For 7 films that contain indium, the electron affinity, minimum direct gap and ionisation energy given here were obtained from WC calculations carried out with Quantum ESPRESSO. The geometries were taken from an earlier relaxation with PBE.

```
crystal         crystal structure                    film  electron affinity (eV)  minimum direct gap (eV)  ionisation energy (eV)
NaInO2(10-10)                R-3m                   5.7 Å                   5.059                      0.7                   5.758
InN(110)              zinc blende                   3.6 Å                   4.374                      1.2                   5.512
In2Rh4S9(0001)                  –  8 Å, In at the surface                   4.369                      1.0                   5.339
In2AsP(100)                Pmn2_1                   4.3 Å                   3.612                      1.7                   5.269
InP(110)              zinc blende                  12.6 Å                   4.255                      0.9                   5.171
GaInSb2(11-20)                R3m                   9.1 Å                   4.021                      0.7                   4.617
InSb(10-10)              wurtzite                  16.2 Å                   4.292                      0.2                   4.537
```

The electron affinity and the ionisation energy tend to rise together: where the electron affinity is larger, the ionisation energy is mostly higher too. InSb(10-10) and In2AsP(100) go against this: InSb(10-10) has the larger electron affinity of the two (4.292 eV against 3.612 eV), yet its ionisation energy is lower (4.537 eV against 5.269 eV). The ionisation energy is highest for NaInO2(10-10), at 5.758 eV, and lowest for InSb(10-10), at 4.537 eV.